### Ionisation energy, electron affinity and minimum direct gap of films with (11-20) faces that contain oxygen

For 12 films with (11-20) faces that contain oxygen, the ionisation energy, electron affinity and minimum direct gap were computed at the HSE06@PBE level in GPAW 26.7.0 and are listed here. All calculations started from structures that had been relaxed with PBEsol.

| crystal | crystal structure | film | ionisation energy (eV) | electron affinity (eV) | minimum direct gap (eV) |
|---|---|---|---|---|---|
| LaLuY2O6(11-20) | P3m1 | 3.7 Å | 5.8 | 1.446 | 4.416 |
| LiNbO2(11-20) | P6_3/mmc | 7.2 Å | 3.1 | 2.250 | 0.824 |
| LiTaO3(11-20) | R3c | 5.1 Å | 7.5 | 1.844 | 5.673 |
| LaYO3(11-20) | P-3m1 | 5.7 Å | 5.0 | 1.205 | 3.936 |
| La2O3(11-20) | P-3m1 | 5.9 Å | 4.8 | 1.046 | 3.863 |
| Rb3Sr3C3S2O7F3(11-20) | – | 8 Å, S at the surface | 6.1 | 1.887 | 4.282 |
| MgZnO2(11-20) | – | 8 Å, Zn at the surface | 7.0 | 3.289 | 3.779 |
| AlGaO3(11-20) | R3c | 9.8 Å | 8.4 | 4.434 | 3.970 |
| AlInO3(11-20) | R3m | 6.5 Å | 7.8 | 4.520 | 3.295 |
| InAgGe2O6(11-20) | R-3 | 5.2 Å | 7.0 | 4.477 | 2.732 |
| Y2SO2(11-20) | P-3m1 | 5.6 Å | 5.0 | 1.731 | 3.302 |
| ZnCdO2(11-20) | – | 8 Å, Cd at the surface | 7.1 | 4.943 | 2.110 |

At the top of the range for electron affinity was ZnCdO2(11-20) with 4.943 eV. At the bottom was La2O3(11-20) with 1.046 eV. Crystals with a higher ionisation energy mostly had a larger electron affinity as well, though not in every case. The trend did not hold for LaLuY2O6(11-20) and LiNbO2(11-20): LaLuY2O6(11-20) had the higher ionisation energy (5.8 eV, against 3.1 eV for LiNbO2(11-20)), but its electron affinity, 1.446 eV, was smaller than that of LiNbO2(11-20), 2.250 eV. Another case that did not fit was AlGaO3(11-20) compared with ZnCdO2(11-20). With 8.4 eV, AlGaO3(11-20) had the higher ionisation energy of the two (ZnCdO2(11-20): 7.1 eV). Its electron affinity, however, was smaller, with 4.434 eV for AlGaO3(11-20) and 4.943 eV for ZnCdO2(11-20). Taking only the 3 crystals that contain lanthanum gave a mean electron affinity of 1.232 eV. The other crystals averaged 3.264 eV.